Computed net spin moments per atom for crystals of space group R-3m

For this table we took 7 crystals of space group R-3m and ran revPBE calculations in GPAW to get their net spin moments per atom. The geometries came from an earlier relaxation with PBEsol. We did not compute the mean atomic mass. We just read it off the chemical formula.

```
crystal      mean atomic mass (u)  net moment per atom (μB)
FeW3                       151.84                     0.549
Mg2Mn3AlTe8                 90.09                     0.831
Ba3Mn2Se8                   88.74                     0.309
Mg2Mn3AlSe8                 62.30                     0.855
ScVAs2                      61.44                     0.417
Ba3Mn2O8                    49.99                     0.308
Sc2Fe17C3                   48.88                     1.356
```

Knowing the net spin moment per atom of a crystal in this set told us little about its mean atomic mass. The largest net spin moment per atom in the table belonged to Sc2Fe17C3 (1.356 μB), and the smallest net spin moment per atom belonged to Ba3Mn2O8 (0.308 μB).